This table holds the maximum gap near the Fermi level and maximum atomic spin moment for 11 point defects in crystals that contain barium. None of it is measured: the numbers were computed with LDA, using SIESTA 5.4.2. Before these calculations, all structures had been relaxed with PBEsol.

```
crystal      crystal structure                                      defect  max. gap near the Fermi level (eV)  max. spin moment of an atom (μB)
BaSrZrTiO6              P4_2/m                   V-doped, cell of 40 atoms                                 1.5                               0.8
BaTiO3                    P4mm                Ti vacancy, cell of 39 atoms                                 2.1                               0.5
BaLiP                    P-62m                  Ge-doped, cell of 27 atoms                                 0.7                               0.3
Ba2ZrHfO6               P4/mmm                   N-doped, cell of 30 atoms                                 2.0                               0.7
Ba2ZrSnO6               P4/mmm                   N-doped, cell of 40 atoms                                 1.1                               0.6
Ba3Sr3P4O16               C2/m                   N-doped, cell of 26 atoms                                 4.2                               0.6
Ba3Zr2O7                I4/mmm  Ba vacancy (9-fold site), cell of 23 atoms                                 3.1                               0.3
BaCaGa4O8                 Imm2                Ga vacancy, cell of 27 atoms                                 2.8                               0.6
Ba2SrTi3O9                P4mm   O vacancy (site 4 of 6), cell of 29 atoms                                 1.8                               0.0
BaSnO3        cubic perovskite                Sn vacancy, cell of 34 atoms                                 1.8                               0.4
Ba4Nb2O9                P6_3/m                  Hf-doped, cell of 30 atoms                                 3.6                               0.1
```

No crystal in the table has a maximum gap near the Fermi level above that of N-doped Ba3Sr3P4O16 (4.2 eV) or below that of Ge-doped BaLiP (0.7 eV). We see no clear connection between the maximum atomic spin moment and the maximum gap near the Fermi level in these crystals.